**How point defects in crystals that contain nitrogen compare in change in volume per atom and distance to the site's neighbours**

Here are 15 point defects in crystals that contain nitrogen, each with its change in volume per atom and distance to the site's neighbours. The numbers come from calculations with PET-MAD-S 1.6, run in UPET.

| crystal | crystal structure | defect | change in volume (%) | mean distance to neighbours (Å) |
|---|---|---|---|---|
| ZrN | NiAs type | 25% P | 12.44 | 2.624 |
| HfTi6N7 | I4/mmm | 14.3% S | 10.55 | 2.581 |
| ZrAlMoN3 | I4mm | 16.7% S | 8.76 | 2.309 |
| ZrTiN2 | R-3m | Pb-doped, cell of 28 atoms | 5.09 | 2.420 |
| Zr3N2 | R-3c | 8.33% Pb | 2.84 | 2.643 |
| TiMo3CN3 | P3m1 | 16.7% B | 2.47 | 2.327 |
| InN | rock salt | 25% O | 2.36 | 2.345 |
| Hf2CN | R-3m | 6.25% P | 1.41 | 2.435 |
| TaMoCN | P3m1 | 25% B | 1.14 | 2.268 |
| Zr4Ti4N5 | P-4m2 | 10% C | 0.74 | 2.211 |
| ZrTi3N4 | Cmmm | 12.5% O | 0.41 | 2.264 |
| TaV2N3 | P-6m2 | 8.33% O | 0.16 | 2.126 |
| AlIn3N4 | R3m | O-doped, cell of 32 atoms | 0.06 | 2.197 |
| Ta2Mo2CN | I-4m2 | W-doped, cell of 30 atoms | -0.05 | 2.127 |
| Sc2InN3 | P-3m1 | Mg-doped, cell of 48 atoms | -0.75 | 2.287 |

In most cases, the crystals with the larger change in volume per atom also show the larger distance to the site's neighbours. The tendency does not hold for ZrAlMoN3 with 16.7% S and Hf2CN with 6.25% P. Of the two, ZrAlMoN3 with 16.7% S has the larger change in volume per atom, at 8.76 % compared with 1.41 %. But its distance to the site's neighbours of 2.309 Å is smaller than the 2.435 Å of Hf2CN with 6.25% P. The change in volume per atom spans a range from -0.75 % for Mg-doped Sc2InN3 to 12.44 % for ZrN with 25% P.